Crystals of four elements and their calculated density and volume per atom

Below are the density and volume per atom of 12 crystals of four elements. They were calculated with CHGNet 0.3.0. The program was the chgnet package. The mean atomic mass is fixed by the composition. It was not calculated.

\begin{tabular}{lrrrr}
\hline
crystal & structure & density (g/cm³) & mean atomic mass (u) & volume per atom (Å³) \\
\hline
MgSnPbBr6 & P312 & 4.7 & 92.18 & 32.4 \\
Rb4PdPtC4 & C2/m & 4.2 & 69.14 & 27.0 \\
TaWMo2Si8 & I-4m2 & 7.8 & 65.11 & 13.9 \\
MgHgW2O8 & P2 & 7.8 & 60.05 & 12.8 \\
NbIr2RuO8 & Cmm2 & 8.7 & 58.87 & 11.3 \\
NbGaSe2O2 & Cmmm & 5.8 & 58.76 & 16.9 \\
HfCdAs2O8 & I-4m2 & 6.2 & 47.39 & 12.6 \\
KLaTiO4 & P4/nmm & 4.7 & 41.41 & 14.6 \\
Sr2ZrTiO6 & I4/m & 5.1 & 41.03 & 13.3 \\
TiCoNiSi6 & I4mm & 4.4 & 37.11 & 14.1 \\
Al5As2P2N & R3m & 3.1 & 36.07 & 19.5 \\
Zr2NbAlO8 & I-4 & 5.4 & 35.86 & 11.1 \\
\hline
\end{tabular}

The volume per atom ranges from 11.1 Å³ for Zr2NbAlO8 to 32.4 Å³ for MgSnPbBr6. Where the volume per atom is larger, the density is usually lower. TaWMo2Si8 and Zr2NbAlO8 form an exception. TaWMo2Si8 has the larger volume per atom of the two, with 13.9 Å³ against 11.1 Å³. Its density, however, is higher, with 7.8 g/cm³ against 5.4 g/cm³. The volume per atom of TaWMo2Si8 exceeds that of Zr2NbAlO8. Even so, TaWMo2Si8 has the higher density. Its atoms are heavier on average: 65.11 u compared with 35.86 u. Density is mean atomic mass divided by volume per atom. The heavier atoms therefore account for the result. Of the crystals in the table, 7 contain oxygen. For these, the volume per atom averages 13.2 Å³. For the rest, it averages 21.4 Å³. In volume per atom, NbIr2RuO8 and Zr2NbAlO8 hardly differ (11.3 Å³ and 11.1 Å³). In density they differ clearly (8.7 g/cm³ and 5.4 g/cm³).

Calculations of this kind do not show whether these crystals can be made. Some of them exist only on paper.